# A table of crystals that contain oxygen with their band gaps

Calculations with r2SCANh in VASP give the band gaps for the 8 crystals that contain oxygen in the table below. The crystal structures used here had been relaxed beforehand with r2SCAN. The mean atomic mass column is read off the formula of each crystal and was not calculated.

| crystal | structure | band gap (eV) | mean atomic mass (u) |
|---|---|---|---|
| CaTiO3 | cubic perovskite | 3.2 | 27.2 |
| BaTiSi3O9 | P-6c2 | 4.7 | 29.5 |
| V2O5 | Pmmn | 2.9 | 26.0 |
| CeO2 | fluorite | 3.0 | 57.4 |
| HfTiPb2O6 | Fm-3m | 3.6 | 73.7 |
| LaYSi2O7 | C2 | 6.2 | 36.0 |
| Ba2ZrSnO6 | P4/mmm | 3.8 | 58.1 |
| Ga2GeO5 | C2/c | 4.2 | 36.5 |

Of all the crystals in the table, LaYSi2O7 has the largest band gap, 6.2 eV, and V2O5 the smallest, 2.9 eV. In this table, the mean atomic mass and the band gap show no clear relation to each other. With mean atomic masses of 36.0 u and 36.5 u, LaYSi2O7 and Ga2GeO5 are almost alike in this respect, yet the band gap is 6.2 eV for the one and 4.2 eV for the other.